## Results: mean nearest-neighbour distance, formation energy and band gap of crystals of space group R3m

In the table, 15 crystals of space group R3m are listed together with their mean nearest-neighbour distance, formation energy and band gap, obtained from PBE calculations performed in VASP. With PBE, band gaps are generally obtained smaller than in measurements.

```
crystal      mean nearest-neighbour distance (Å)  formation energy (eV/atom)  band gap (eV)
GaCuO2                                      1.92                     -1.0605            0.0
CaTiO3                                      1.99                     -3.1131            2.4
Mg2Zn2GeO5                                  2.01                     -1.7359            0.7
Si3C                                        2.03                      0.2789            0.0
Al3Ga2As3N2                                 2.18                     -0.2721            0.0
VSi2B                                       2.23                      0.1194            0.0
Zr2NbMoC4                                   2.27                     -0.5966            0.0
Zr2Co2SbP                                   2.46                     -0.8351            1.0
ZnCd3SeS3                                   2.47                     -0.6531            1.0
LaCuSbCl                                    2.48                     -0.6846            1.5
AlGa3Sb2As2                                 2.55                     -0.2288            0.0
AlAgAu                                      2.68                     -0.1496            0.0
CdGeTeSe                                    2.86                     -0.2474            0.0
CdSnTeSe                                    2.99                     -0.3558            0.0
Sn2Pb5Se2S5                                 3.00                     -0.5102            0.2
```

The band gaps roughly run against the formation energies, with the smaller band gaps found mostly among the crystals of higher formation energy. A counterexample is Sn2Pb5Se2S5, whose formation energy (-0.5102 eV/atom) is higher than that of GaCuO2 (-1.0605 eV/atom) but whose band gap (0.2 eV) is larger than the value for GaCuO2 (0.0 eV).

Similarly, the results for LaCuSbCl and Mg2Zn2GeO5 do not fit the tendency. With -0.6846 eV/atom and -1.7359 eV/atom, respectively, the formation energy is higher for LaCuSbCl, but the band gap of LaCuSbCl, 1.5 eV, is larger than that of Mg2Zn2GeO5, 0.7 eV. For the subset of 3 crystals that contain oxygen, the average formation energy amounts to -1.9698 eV/atom, whereas the other crystals average -0.3446 eV/atom. Of the crystals listed, Si3C has the highest formation energy, 0.2789 eV/atom, and CaTiO3 has the lowest formation energy, -3.1131 eV/atom.